We calculate the maximum zone-centre phonon frequency without LO shift and density of 14 crystals that contain sulfur with PET-OMat-S, using UPET, and collect the results in the table below. The mean atomic mass needs no calculation, since the formula fixes it. Keep in mind that the calculations do not tell us which of these crystals can be made. Some of them exist only on paper.

```
crystal	max. phonon at Γ, no LO shift (cm⁻¹)	density (g/cm³)	mean atomic mass (u)
Li2BeSnS4 (I-4)	502.10	2.80	33.7
ZnAlAsS (R3m)	393.98	3.77	49.8
NbCr2AlS6 (R3)	366.70	3.85	41.6
Zn7Se3S4 (R3m)	318.95	4.51	58.8
HfSnS4 (Imma)	323.70	4.91	70.9
GeSnTeS (R3m)	201.85	5.37	87.8
Sr3Ir2S7 (C2/m)	377.00	5.45	72.6
Sn6TeSe2S3 (P2/m)	182.57	5.55	91.2
Cu2S (P4_32_12)	310.67	5.97	53.1
Zn5Hg2Te6S (R3m)	287.91	6.00	109.0
CoS (NiAs type)	333.36	6.02	45.5
ZnPbS2 (P4/mmm)	212.61	6.22	84.2
Co2SeS (P-6m2)	234.39	6.94	57.2
AlAuSeS (R3m)	332.64	7.34	83.7
```

At the top of the range for maximum zone-centre phonon frequency without LO shift stands Li2BeSnS4 with 502.10 cm⁻¹. At the bottom stands Sn6TeSe2S3 with 182.57 cm⁻¹. Most crystals that have a higher mean atomic mass show a lower maximum zone-centre phonon frequency without LO shift.

One departure is seen for Sr3Ir2S7, whose mean atomic mass of 72.6 u is higher than the 53.1 u of Cu2S, while its maximum zone-centre phonon frequency without LO shift of 377.00 cm⁻¹ is higher than the 310.67 cm⁻¹ of Cu2S. For the 3 crystals that contain tellurium, the mean maximum zone-centre phonon frequency without LO shift is 224.11 cm⁻¹. For all others it is 336.92 cm⁻¹.